**Data on crystals of space group Cm that contain platinum: density, band gap, formation energy and lattice parameter a**

Calculated with PBE in GPAW, the density, band gap, formation energy and lattice parameter a of 10 crystals of space group Cm that contain platinum are set out below.

| crystal | density (g/cm³) | band gap (eV) | formation energy (eV/atom) | a (Å) |
|---|---|---|---|---|
| Pt2Sn2SeS7 | 5.5 | 0.72 | -0.39 | 12.6395 |
| Hf2Pt2SeS7 | 6.6 | 0.59 | -0.88 | 12.1506 |
| Al2CuPt | 9.0 | 0.00 | -0.57 | 8.7961 |
| Ti2Pt2SeS7 | 5.4 | 0.39 | -0.77 | 11.7429 |
| Pt2TeSe2S | 8.8 | 0.00 | -0.35 | 12.3704 |
| KNaPt4Se3S3 | 6.7 | 0.98 | -0.62 | 12.7122 |
| Ga2Pt3Sn2 | 11.6 | 0.00 | -0.49 | 12.4429 |
| Na2Pt4Se3S3 | 7.1 | 0.85 | -0.59 | 12.4322 |
| K2Pt4Se3S3 | 6.5 | 1.04 | -0.66 | 12.7340 |
| Pt8Si7Ge | 12.2 | 0.00 | -0.62 | 12.0669 |

The lattice parameter a ranges from 8.7961 Å for Al2CuPt to 12.7340 Å for K2Pt4Se3S3. On the whole, a larger band gap goes with a larger lattice parameter a. The tendency does not hold for Hf2Pt2SeS7 and Ga2Pt3Sn2. Here the crystal with the larger band gap, Hf2Pt2SeS7 (0.59 eV against 0.00 eV), has the smaller lattice parameter a (12.1506 Å against 12.4429 Å). Averaged over the 7 crystals that contain sulfur, the lattice parameter a is 12.3974 Å. For the others the mean is 11.1020 Å.

As is usual for PBE, the band gaps given here are likely to be smaller than those measured. Calculations with PBE typically overestimate volumes by a small amount, leading to densities that are slightly too low. These results say nothing about whether each crystal can be synthesised, and some of the structures exist only in theory.